## Calculated elastic constant C11 and elastic constant C12 for crystals of space group P4_2/mmc

We calculated the elastic constant C11 and elastic constant C12 of 8 crystals of space group P4_2/mmc with PET-OMat-S, using UPET 0.3.1, and collect the values below. Unlike the other columns, the mean atomic mass comes from the formula and not from the calculations.

```
crystal	mean atomic mass (u)	C11 (GPa)	C12 (GPa)
SnSe	98.8	36	13.8
LiCuS	34.2	110	42.4
MgAuPd2	108.5	118	129.7
PdS	69.2	127	45.7
PtSe	137.0	142	48.5
NiS	45.4	166	39.4
PtS	113.6	169	38.9
CuO	39.8	207	76.1
```

The elastic constant C11 and the elastic constant C12 show no clear relation in this table. Of all entries, MgAuPd2 has the highest elastic constant C12, 129.7 GPa, and SnSe the lowest, 13.8 GPa. The elastic constant C12 does not vary monotonically in the series NiS 39.4 GPa, PdS 45.7 GPa, PtS 38.9 GPa, in which only one element changes down a group.